**Maximum gap near the Fermi level, change in volume per atom and distance to the site's neighbours for point defects in crystals that contain zinc**

The table lists 10 point defects in crystals that contain zinc with their maximum gap near the Fermi level, change in volume per atom and distance to the site's neighbours. All values were calculated with PBE in the unnamed plane-wave code.

```json
[
  {"crystal": "Zn3Cd3Se2S4", "crystal structure": "P3m1", "defect": "As-doped, cell of 36 atoms", "max. gap near the Fermi level (eV)": 0.75, "change in volume (%)": 0.7, "mean distance to neighbours (Å)": 2.54},
  {"crystal": "ZnAlInSe4", "crystal structure": "I-4", "defect": "As-doped, cell of 35 atoms", "max. gap near the Fermi level (eV)": 1.04, "change in volume (%)": -0.2, "mean distance to neighbours (Å)": 2.52},
  {"crystal": "Zn3Hg2PbSe6", "crystal structure": "Cm", "defect": "Al-doped, cell of 36 atoms", "max. gap near the Fermi level (eV)": 1.08, "change in volume (%)": -0.7, "mean distance to neighbours (Å)": 2.45},
  {"crystal": "MgZn3O4", "crystal structure": "R-3m", "defect": "F-doped, cell of 32 atoms", "max. gap near the Fermi level (eV)": 1.10, "change in volume (%)": 2.4, "mean distance to neighbours (Å)": 2.28},
  {"crystal": "InGaZnO4", "crystal structure": "R3m", "defect": "H-doped, cell of 28 atoms", "max. gap near the Fermi level (eV)": 1.73, "change in volume (%)": 1.4, "mean distance to neighbours (Å)": 2.25},
  {"crystal": "Mg3Zn5O8", "crystal structure": "Cm", "defect": "Ag-doped, cell of 32 atoms", "max. gap near the Fermi level (eV)": 0.98, "change in volume (%)": 1.8, "mean distance to neighbours (Å)": 2.23},
  {"crystal": "Mg3ZnO4", "crystal structure": "P2/m", "defect": "Cu-doped, cell of 32 atoms", "max. gap near the Fermi level (eV)": 1.36, "change in volume (%)": -0.1, "mean distance to neighbours (Å)": 2.16},
  {"crystal": "ZnSnO3", "crystal structure": "C2/m", "defect": "Sb-doped, cell of 30 atoms", "max. gap near the Fermi level (eV)": 1.49, "change in volume (%)": 3.6, "mean distance to neighbours (Å)": 2.15},
  {"crystal": "Zn2Al3InO8", "crystal structure": "Cm", "defect": "Cu-doped, cell of 28 atoms", "max. gap near the Fermi level (eV)": 1.17, "change in volume (%)": -0.1, "mean distance to neighbours (Å)": 1.98},
  {"crystal": "Ba2ZnMoO6", "crystal structure": "Fm-3m", "defect": "N-doped, cell of 40 atoms", "max. gap near the Fermi level (eV)": 1.73, "change in volume (%)": 0.4, "mean distance to neighbours (Å)": 1.93}
]
```

Among these crystals, the distance to the site's neighbours is largest for As-doped Zn3Cd3Se2S4 (2.54 Å). It is smallest for N-doped Ba2ZnMoO6 (1.93 Å). The maximum gap near the Fermi level and the distance to the site's neighbours tend to move in opposite directions. Where the maximum gap near the Fermi level is larger, the distance to the site's neighbours is mostly smaller. Against the trend, the distance to the site's neighbours of H-doped InGaZnO4 is larger than that of Cu-doped Zn2Al3InO8, at 2.25 Å against 1.98 Å. This holds although the maximum gap near the Fermi level of H-doped InGaZnO4 is larger, at 1.73 eV against 1.17 eV. Al-doped Zn3Hg2PbSe6 is a further exception. Its maximum gap near the Fermi level is larger than that of Ag-doped Mg3Zn5O8, at 1.08 eV against 0.98 eV. Its distance to the site's neighbours is nevertheless larger, at 2.45 Å against 2.23 Å. A mean distance to the site's neighbours of 2.50 Å holds for the 3 crystals that contain selenium. The remaining crystals give a mean of 2.14 Å.